Calculated mean nearest-neighbour distance, density and density of states near the Fermi level of crystals that contain titanium

This page collects calculated mean nearest-neighbour distance, density and density of states near the Fermi level for 19 crystals that contain titanium. The calculations used LDA as implemented in SIESTA. Mean atomic masses come directly from the formulas, not from the calculations.

| crystal | mean atomic mass (u) | mean nearest-neighbour distance (Å) | density (g/cm³) | DOS within 0.2 eV of the Fermi level (states/eV per atom) |
|---|---|---|---|---|
| TiC (WC type) | 29.94 | 2.181 | 4.8 | 0.2 |
| TiS2 (CdI2 type) | 37.33 | 2.391 | 3.6 | 0.2 |
| TiWSe3S (P3m1) | 83.45 | 2.491 | 7.1 | 0.2 |
| TiMoSe3S (P3m1) | 68.80 | 2.490 | 5.9 | 0.2 |
| HfTiNb2C4 (C2/m) | 57.53 | 2.195 | 8.8 | 0.3 |
| TiAlWC (P-3m1) | 67.67 | 2.255 | 8.6 | 0.3 |
| TiSnSe4 (Cmmm) | 80.41 | 2.535 | 5.5 | 0.4 |
| TiN (rock salt) | 30.94 | 2.092 | 5.6 | 0.4 |
| ZrTiSi2 (Cmmm) | 48.82 | 2.615 | 5.2 | 0.5 |
| Ti2O3 (R-3c) | 28.75 | 1.979 | 4.8 | 0.5 |
| TiWCN (P3m1) | 64.43 | 2.146 | 10.8 | 0.5 |
| TiAlN2 (I-42d) | 25.72 | 1.908 | 3.9 | 0.6 |
| Ti2V2CN (I-4m2) | 37.27 | 1.971 | 5.4 | 0.6 |
| TiRh7 (Fm-3m) | 96.03 | 2.665 | 11.9 | 0.8 |
| Ti2AlPd3I2 (I-4m2) | 86.97 | 2.699 | 7.2 | 0.9 |
| TiNb4Ru5 (P4/mmm) | 92.48 | 2.681 | 10.2 | 1.0 |
| TiCoMo (Ima2) | 67.58 | 2.450 | 8.4 | 1.0 |
| TiAl (R-3m) | 37.42 | 2.819 | 3.9 | 1.0 |
| TiPd (Pmma) | 77.14 | 2.678 | 8.7 | 1.2 |

TiAl has the largest mean nearest-neighbour distance, at 2.819 Å. TiAlN2 has the smallest, at 1.908 Å. Sorting by mean nearest-neighbour distance roughly sorts by mean atomic mass too: a larger mean nearest-neighbour distance mostly goes with a higher mean atomic mass. An exception appears with TiAl, whose mean nearest-neighbour distance of 2.819 Å exceeds that of TiWSe3S (2.491 Å). Its mean atomic mass, 37.42 u, is nevertheless lower than that of TiWSe3S, 83.45 u. TiC and TiWCN have nearly the same mean nearest-neighbour distance (2.181 Å and 2.146 Å) but clearly different mean atomic masses (29.94 u and 64.43 u).